### Computed values for crystals that contain palladium: formation energy, bulk modulus and transverse speed of sound

With SevenNet-l3i5 in SevenNet, the formation energy, bulk modulus and transverse speed of sound were calculated for 10 crystals that contain palladium. The results are listed in the table.

```
crystal      structure  formation energy (eV/atom)  bulk modulus (GPa)  transverse speed of sound (km/s)
Co3Ni7PdPt        Pmmm                        0.04               215.4                               2.8
NiPd3Ir2Si3         Pm                       −0.62               204.4                               2.0
CoNiCuPd          Pmm2                        0.00               180.9                               2.5
Pd4Pt2Si2Ge       Amm2                       −0.62               169.2                               1.6
NiPd3Si3Ge          Pm                       −0.49               153.8                               2.1
MnFeNiPd          Pmmm                       −0.05               118.0                               2.3
EuAl9CoPd        P-6m2                       −0.44                83.7                               2.4
LiPd              R-3m                       −0.44                80.0                               2.1
Pd3Bi2Se2         R-3m                       −0.33                68.8                               1.4
Sr2PdSe3          Immm                       −1.38                45.5                               2.0
```

- The transverse speed of sound ranges from 1.4 km/s for Pd3Bi2Se2 to 2.8 km/s for Co3Ni7PdPt.
- When the crystals are compared, a higher transverse speed of sound is usually matched by a higher formation energy.
- Against this tendency, the formation energy of NiPd3Si3Ge (−0.49 eV/atom) is lower than that of Pd3Bi2Se2 (−0.33 eV/atom), although NiPd3Si3Ge has a higher transverse speed of sound (2.1 km/s against 1.4 km/s).